Calculated values of mean nearest-neighbour distance and formation energy for 9 crystals that contain germanium follow. All runs used AM05 in VASP 6.6.1.

```
crystal    structure  mean nearest-neighbour distance (Å)  formation energy (eV/atom)
Si2Ge3C         P3m1                                 2.20                       0.409
SiGe5P8           Pm                                 2.31                       0.206
SiGe2          P-6m2                                 2.41                       0.033
Si3Ge4Sn       P-43m                                 2.45                       0.063
Pd6SiGe2          P3                                 2.48                      -0.653
GeSn            R-3m                                 2.57                       0.024
Ta2SiGe         Immm                                 2.58                      -0.227
Ge4Te2SeS         Pm                                 2.66                      -0.123
LuPdGe        P6_3mc                                 2.66                      -0.918
```

Where the formation energy is higher, the mean nearest-neighbour distance is mostly smaller. Ge4Te2SeS runs against this: its formation energy is higher than that of Pd6SiGe2 (-0.123 eV/atom against -0.653 eV/atom), but its mean nearest-neighbour distance is larger (2.66 Å against 2.48 Å).